Substitution energy and distance to the site's neighbours of point defects in crystals that contain zinc

For 12 point defects in crystals that contain zinc I computed substitution energy and distance to the site's neighbours at the SevenNet-0+D3(BJ) level in SevenNet. The table gives the values.

```
crystal	crystal structure	defect	substitution energy (eV)	mean distance to neighbours (Å)
RbZn4As3	P4/mmm	Te-doped, cell of 32 atoms	0.1	2.82
Zn5CdTe5S	P3m1	In-doped, cell of 48 atoms	0.0	2.80
Zn3CdSe4	Pmm2	I-doped, +1.2% biaxial strain in the (100) plane, cell of 32 atoms	-0.1	2.78
ZnCdTe2	P3m1	Li-doped, cell of 36 atoms	-0.8	2.67
Zn2SeS	Pmn2_1	Br-doped, cell of 32 atoms	0.3	2.60
ZnS	P6_3mc	Sb-doped, cell of 32 atoms	3.0	2.51
Zn2HgSn3P6	P-4m2	Ga-doped, cell of 24 atoms	-0.1	2.39
Mg5ZnO6	Cmmm	Au-doped, cell of 48 atoms	7.1	2.31
MgZn3O4	P3m1	P-doped, cell of 32 atoms	4.3	2.24
MgZnSi2O6	R3	Ag-doped, cell of 40 atoms	3.5	2.12
MgZnO2	P-4m2	In-doped, cell of 32 atoms	0.7	2.12
MgZnGe2O6	R3	Au-doped, cell of 40 atoms	4.2	2.08
```

As a rule, the substitution energy is lower where the distance to the site's neighbours is larger, though not in every case. An exception is Te-doped RbZn4As3: its distance to the site's neighbours (2.82 Å) is larger than that of Li-doped ZnCdTe2 (2.67 Å), yet its substitution energy (0.1 eV) is higher than that of Li-doped ZnCdTe2 (−0.8 eV).

I record a further deviation for Au-doped Mg5ZnO6 relative to Ag-doped MgZnSi2O6: the distance to the site's neighbours of Au-doped Mg5ZnO6 (2.31 Å) is larger than that of Ag-doped MgZnSi2O6 (2.12 Å), whereas the substitution energy of Au-doped Mg5ZnO6 (7.1 eV) is higher than that of Ag-doped MgZnSi2O6 (3.5 eV). The largest value of substitution energy in this set, 7.1 eV, is that of Au-doped Mg5ZnO6. The smallest, −0.8 eV, is that of Li-doped ZnCdTe2. Averaged over the 5 crystals that contain oxygen, the substitution energy is 4.0 eV, against 0.3 eV for the remaining ones.

Defect energies are for neutral defects, with atoms exchanged with the pure elements.